**Calculated density of states near the Fermi level and substitution energy of aluminium-doped crystals**

For 14 aluminium-doped crystals, the table shows the density of states near the Fermi level and substitution energy. These were obtained from PBEsol calculations in GPAW.

| crystal | crystal structure | defect | DOS within 0.4 eV of the Fermi level (states/eV per atom) | substitution energy (eV) |
|---|---|---|---|---|
| Si3Ge3C2 | P3m1 | Al-doped, cell of 32 atoms | 0.22 | -1.4 |
| BaSrSi4 | P2/m | Al-doped, cell of 24 atoms | 0.34 | 0.1 |
| Ga | Cmce | Al-doped, cell of 32 atoms | 0.22 | 0.2 |
| Ru2SiGe | P4/mmm | Al-doped, cell of 32 atoms | 0.19 | -1.1 |
| WSiGe | P4/mmm | Al-doped, cell of 24 atoms | 0.21 | -0.4 |
| Si4GeC3 | P-43m | Al-doped, cell of 32 atoms | 0.19 | 0.4 |
| YGa3Pt | I-4m2 | Al-doped, cell of 25 atoms | 0.39 | 0.0 |
| Pt2SiGe | Pmn2_1 | Al-doped, cell of 32 atoms | 0.25 | -1.1 |
| HfNi2Si2 | I4/mmm | Al-doped, cell of 25 atoms | 0.44 | 1.1 |
| GaFe3 | P6_3/mmc | Al-doped, cell of 24 atoms | 0.79 | -0.2 |
| NiCu2SnSe4 | I-4 | Al-doped, cell of 32 atoms | 0.62 | -0.9 |
| Ta3BeGa | Cmmm | Al-doped, cell of 30 atoms | 0.52 | 0.3 |
| NbSiC2 | R3m | Al-doped, cell of 28 atoms | 0.38 | -0.1 |
| CoNiSi4 | Pmmn | Al-doped, cell of 24 atoms | 0.23 | 0.0 |

The data give no clear trend between the substitution energy and the density of states near the Fermi level.